**Transverse speed of sound, estimated Vickers hardness, bulk modulus and mean nearest-neighbour distance of crystals of four elements**

Given below: transverse speed of sound, estimated Vickers hardness, bulk modulus and mean nearest-neighbour distance of 9 crystals of four elements. All values were calculated with SevenNet-0, using SevenNet.

```
crystal	structure	transverse speed of sound (km/s)	estimated Vickers hardness (GPa)	bulk modulus (GPa)	mean nearest-neighbour distance (Å)
Al2Ga9InN12	Cm	3.957	13.3	176.34	1.9463
AlGa9In2N12	Cm	3.700	12.2	170.76	1.9648
AlGa2In3N6	Cm	3.314	10.0	150.17	2.0190
Al12SbAs2P9	Cm	3.468	5.0	81.72	2.3894
Al4SbAsP2	P-42m	3.091	4.7	74.81	2.4371
AlGaIn3P5	Imm2	2.642	4.3	64.61	2.4716
Ga6SbAsP4	Cm	2.468	4.2	66.57	2.4026
GaInAsP	I2_12_12_1	2.275	3.8	58.96	2.4698
In6Sb2AsP3	Cm	1.693	2.2	41.13	2.6345
```

The transverse speed of sound tends to be higher where the estimated Vickers hardness is higher. This does not hold for AlGa2In3N6 and Al12SbAs2P9. The estimated Vickers hardness of AlGa2In3N6, 10.0 GPa, exceeds the 5.0 GPa of Al12SbAs2P9, but the transverse speed of sound of AlGa2In3N6 is lower: 3.314 km/s against 3.468 km/s. Of all entries, Al2Ga9InN12 has the highest transverse speed of sound and In6Sb2AsP3 the lowest: 3.957 km/s and 1.693 km/s. The 6 crystals that contain aluminium have a mean transverse speed of sound of 3.362 km/s, the others one of 2.145 km/s.